The table lists elastic constant C11, elastic constant C12 and density for 13 crystals of two elements, calculated with PBE in VASP 6.6.1.

```
crystal,structure,C11 (GPa),C12 (GPa),density (g/cm³)
Ni3Pt,Cu3Au type,282,165.0,12.62
ZnNi,CsCl type,139,150.8,8.50
TaN,rock salt,704,146.2,14.99
TaP,WC type,291,116.7,11.05
NiSn,CsCl type,128,93.1,8.90
CdO,P6_3mc,122,86.0,6.23
RbC8,P6/mmm,587,82.1,2.41
YZr3,Cu3Au type,92,63.7,6.05
LiCu,CsCl type,41,51.2,4.55
HgSe,wurtzite,62,36.7,7.52
SrAl2,cubic Laves,95,24.6,3.30
Na2O,antifluorite,103,16.8,2.35
Ba2Te3,I4_1md,47,3.6,5.48
```

The highest elastic constant C12 belongs to Ni3Pt (165.0 GPa), the lowest to Ba2Te3 (3.6 GPa). A higher density mostly goes with a higher elastic constant C12. An exception: HgSe has the higher density (7.52 g/cm³ against 2.41 g/cm³ for RbC8) but a lower elastic constant C12 (36.7 GPa against 82.1 GPa).